# Table of effective electron mass, mean nearest-neighbour distance and density for crystals that contain gold

Below are 6 crystals that contain gold. For each one the effective electron mass, mean nearest-neighbour distance and density were calculated with PBE+D3, using CP2K.

```
crystal    structure  electron mass (mₑ)  mean nearest-neighbour distance (Å)  density (g/cm³)
BaSrAu4O8        I-4                 2.5                                2.127              8.9
AuBr        P4_2/ncm                 0.6                                2.509              8.5
AuI         P4_2/ncm                 0.5                                2.683              8.4
Li2AuCl3       P-3m1                 0.5                                2.595              4.8
InAuCl4         C2/m                 0.5                                2.578              4.7
AuSbSeS          R3m                 0.2                                2.435              6.3
```

BaSrAu4O8 has the highest density in the table, 8.9 g/cm³. The lowest density belongs to InAuCl4, with 4.7 g/cm³. Crystals with a larger effective electron mass mostly have a higher density as well. InAuCl4 has a larger effective electron mass than AuSbSeS (0.5 mₑ against 0.2 mₑ). Yet its density is lower: 4.7 g/cm³ against 6.3 g/cm³.